Computed mean nearest-neighbour distance and density for crystals of space group P4/mmm

With CHGNet 0.3.0+D3(BJ) in the chgnet package, the mean nearest-neighbour distance and density were calculated for 14 crystals of space group P4/mmm. The table collects the results. Of the listed quantities, only the mean atomic mass is not a calculated result, since the formula fixes it.

| crystal | mean atomic mass (u) | mean nearest-neighbour distance (Å) | density (g/cm³) |
|---|---|---|---|
| GaAlN2 | 31 | 2.0657 | 5.8 |
| Ca2TiSnO6 | 34 | 2.1005 | 4.6 |
| BaCaTi2O6 | 37 | 2.1097 | 5.0 |
| Sr2NbAlO6 | 39 | 2.0880 | 5.3 |
| Sr2ZrTiO6 | 41 | 2.1566 | 5.1 |
| BaSrTi2O6 | 42 | 2.1432 | 5.6 |
| Sr2TiSnO6 | 44 | 2.1346 | 5.7 |
| Sr2ZrSnO6 | 48 | 2.2291 | 5.7 |
| Sr2HfTiO6 | 50 | 2.1509 | 6.3 |
| Ba2ZrTiO6 | 51 | 2.1879 | 6.0 |
| KLaSn2O6 | 51 | 2.1974 | 6.2 |
| Ba2TiSnO6 | 54 | 2.1793 | 6.5 |
| TiSnPb2O6 | 68 | 2.1454 | 8.6 |
| BaSrHf2O6 | 68 | 2.2394 | 7.9 |

Sorting by mean nearest-neighbour distance brings out a trend: the mean atomic mass is mostly higher where the mean nearest-neighbour distance is larger, even if not in every case. Not every pair follows this. Sr2ZrSnO6 has a larger mean nearest-neighbour distance than TiSnPb2O6, 2.2291 Å against 2.1454 Å, yet its mean atomic mass is lower: 48 u against 68 u. In the series Ca2TiSnO6 2.1005 Å, Sr2TiSnO6 2.1346 Å, Ba2TiSnO6 2.1793 Å, only one element changes, moving down its group, and the mean nearest-neighbour distance rises step by step.